The table lists mean nearest-neighbour distance, density of states near the Fermi level, band gap and density for 7 crystals that contain caesium. All values were calculated at the PBE level with Quantum ESPRESSO 7.5.

| crystal | structure | mean nearest-neighbour distance (Å) | DOS within 0.2 eV of the Fermi level (states/eV per atom) | band gap (eV) | density (g/cm³) |
|---|---|---|---|---|---|
| Cs3NbAl2B3 | P-62m | 2.717 | 1.020 | 0.0 | 4.17 |
| Cs3NbAl2Si3 | P-62m | 3.001 | 0.972 | 0.0 | 3.40 |
| CsBaSb4 | Pm | 3.169 | 0.301 | 0.0 | 5.10 |
| Cs2AuPdF6 | Fm-3m | 2.362 | 0.311 | 0.0 | 6.21 |
| Cs2MnAuCl6 | P-3m1 | 2.757 | 0.538 | 0.0 | 4.01 |
| CsO2 | I4/mmm | 1.898 | 2.232 | 0.0 | 3.76 |
| Cs2AuPtF6 | Fm-3m | 2.349 | 0.182 | 0.0 | 6.53 |

Among the crystals listed, density is highest for Cs2AuPtF6 and lowest for Cs3NbAl2Si3, with 6.53 g/cm³ and 3.40 g/cm³ respectively. Density of states near the Fermi level and density tend to move in opposite directions across the table. Cs3NbAl2B3 departs from the tendency relative to Cs3NbAl2Si3: density of states near the Fermi level 1.020 states/eV per atom against 0.972 states/eV per atom, density 4.17 g/cm³ against 3.40 g/cm³. Its density is thus higher although its density of states near the Fermi level is higher. Crystals that contain gold (3 entries) have a mean density of 5.58 g/cm³, the others one of 4.11 g/cm³. With PBE, calculated band gaps tend to be smaller than those measured.